# Films with (11-20) faces and their calculated band gap, surface energy and mean nearest-neighbour distance

For 10 films with (11-20) faces, the band gap, surface energy and mean nearest-neighbour distance were computed at the PBEsol level with GPAW 26.7.0. The results are collected in the table.

\begin{tabular}{lrrrrr}
\hline
crystal & crystal structure & film & band gap (eV) & surface energy (J/m²) & mean nearest-neighbour distance (Å) \\
\hline
AlInCO(11-20) & P3m1 & 6.8 Å & 0.00 & 1.182 & 1.930 \\
BaSi2(11-20) & P6/mmm & 6.1 Å & 0.00 & 0.607 & 2.741 \\
ZnCuTeS(11-20) & R3m & 5.7 Å & 0.00 & 0.530 & 2.301 \\
B3AsP2(11-20) & P3m1 & 9.8 Å & 0.35 & 1.944 & 1.944 \\
AlInSbP(11-20) & P3m1 & 6.4 Å & 0.72 & 0.594 & 2.463 \\
AlInSbAs(11-20) & R3m & 8.6 Å & 0.87 & 0.447 & 2.567 \\
GaInBAs3(11-20) & P3m1 & 3.9 Å & 1.47 & 0.333 & 2.242 \\
ScInSe3(11-20) & P6\_3/mmc & 4.3 Å & 1.50 & 0.271 & 2.586 \\
CdHgS2(11-20) & P3m1 & 6.2 Å & 1.67 & 0.331 & 2.469 \\
Mg3Se2S(11-20) & P3m1 & 8.3 Å & 2.87 & 0.522 & 2.456 \\
\hline
\end{tabular}

Where the band gap is larger, the surface energy is, as a rule, lower. Against this trend, the surface energy of B3AsP2(11-20) (1.944 J/m²) is higher than that of BaSi2(11-20) (0.607 J/m²), even though the band gap of B3AsP2(11-20) (0.35 eV) is larger than that of BaSi2(11-20) (0.00 eV).

Mg3Se2S(11-20) and GaInBAs3(11-20) also depart from the tendency. Although a larger band gap is found for Mg3Se2S(11-20) (2.87 eV against 1.47 eV), its surface energy is higher, with 0.522 J/m² against 0.333 J/m² for GaInBAs3(11-20). The mean band gap amounts to 1.51 eV among the 3 crystals that contain sulfur and to 0.70 eV among the rest.